### Computed band gap and density for crystals of three elements

The table below lists the band gap and density of 13 crystals of three elements, all calculated with SCAN in VASP 6.6.1.

```
crystal	structure	band gap (eV)	density (g/cm³)
KB3H3	Fm-3m	5.3	1.48
K2PdCl4	P4/mmm	1.8	2.70
K2SnCl6	P2_1/c	3.4	2.70
Si2GeC3	P6_3mc	2.2	4.19
CsCuCl3	cubic perovskite	0.0	4.23
LiNbO3	P4/mbm	2.1	4.25
Sn2TeS	P4/mmm	0.0	5.80
MgSb2O6	P-42_1m	0.7	5.86
LiInO2	I4_1/amd	2.5	5.89
HfTi3Si4	Pmmm	0.0	5.93
SiGe10Pb	P1	0.2	6.13
In2Cu3Ag	P3m1	0.0	8.97
Co2AgRh	P3m1	0.0	10.42
```

Of all the entries, Co2AgRh reaches the highest density (10.42 g/cm³), while KB3H3 has the lowest density (1.48 g/cm³). Crystals with a larger band gap mostly show a lower density, although not every pair need follow this. One exception is given by LiInO2 and CsCuCl3: the band gap is larger for LiInO2 (2.5 eV) than for CsCuCl3 (0.0 eV), while the density is higher for LiInO2 (5.89 g/cm³) than for CsCuCl3 (4.23 g/cm³). Splitting the table, we find a mean density of 2.29 g/cm³ for the 3 crystals that contain potassium and of 6.17 g/cm³ for all others.